**Films with (110) faces: electron affinity, ionisation energy and band gap**

This table gives electron affinity, ionisation energy and band gap for 7 films with (110) faces. Calculations done in SIESTA 5.4.2 at the RPBE level. Geometry came from an earlier relaxation with PBE, not with the method used here.

| crystal | crystal structure | film | electron affinity (eV) | ionisation energy (eV) | band gap (eV) |
|---|---|---|---|---|---|
| GaInN2(110) | I-42d | 3.4 Å | 3.7 | 5.26 | 1.607 |
| GaCuSe2(110) | I-42d | 6.0 Å | 4.4 | 5.27 | 0.858 |
| GeSn(110) | zinc blende | 8.8 Å, H-capped | 3.7 | 4.45 | 0.715 |
| LiCuO(110) | I4/mmm | 12.0 Å | 2.2 | 3.84 | 1.676 |
| AlCuSe2(110) | I-42d | 10.0 Å | 3.9 | 5.15 | 1.268 |
| Si2N2O(110) | Cmc2_1 | 9.4 Å | 3.0 | 6.56 | 3.607 |
| ZrSiO4(110) | I4_1/amd | 9.4 Å | 3.5 | 7.58 | 4.095 |

For electron affinity, GaCuSe2(110) is at the top with 4.4 eV and LiCuO(110) at the bottom with 2.2 eV. Trend: larger band gap, smaller electron affinity. It holds for most rows, not all. One case that does not fit: ZrSiO4(110) against LiCuO(110). The band gap of ZrSiO4(110) is larger (4.095 eV against 1.676 eV). Its electron affinity is larger (3.5 eV against 2.2 eV). Of these crystals, 3 contain oxygen. Their electron affinities average 2.9 eV, against 3.9 eV for the others.